Below are 11 crystals that contain tin with their elastic constant C33 and transverse speed of sound. Each value was calculated in UPET with PET-OMAD-S.

| crystal | structure | C33 (GPa) | transverse speed of sound (km/s) |
|---|---|---|---|
| Be2GeSnP4 | I-4 | 128.61 | 3.646 |
| GeSn3C2 | I-4m2 | 137.83 | 2.678 |
| BeSnAs2 | I-42d | 96.63 | 2.627 |
| Zn2SiSnSb4 | I-4 | 73.24 | 2.153 |
| GeSnTeSe | R3m | 50.84 | 1.957 |
| GeSn2Te2Se | P-3m1 | 65.61 | 1.940 |
| CdSnSe2 | R-3m | 77.62 | 1.851 |
| ZnSn2Se3 | P-3m1 | 99.33 | 1.799 |
| Nb2Ge2SnC | I-4m2 | 156.43 | 1.767 |
| CuAuSn2 | R3 | 150.84 | 1.591 |
| ScSnSe2I | I-4m2 | 76.64 | 1.443 |

Among these crystals, the elastic constant C33 of Nb2Ge2SnC is highest, at 156.43 GPa. The elastic constant C33 of GeSnTeSe is lowest, at 50.84 GPa. In this table, the transverse speed of sound says little about the elastic constant C33.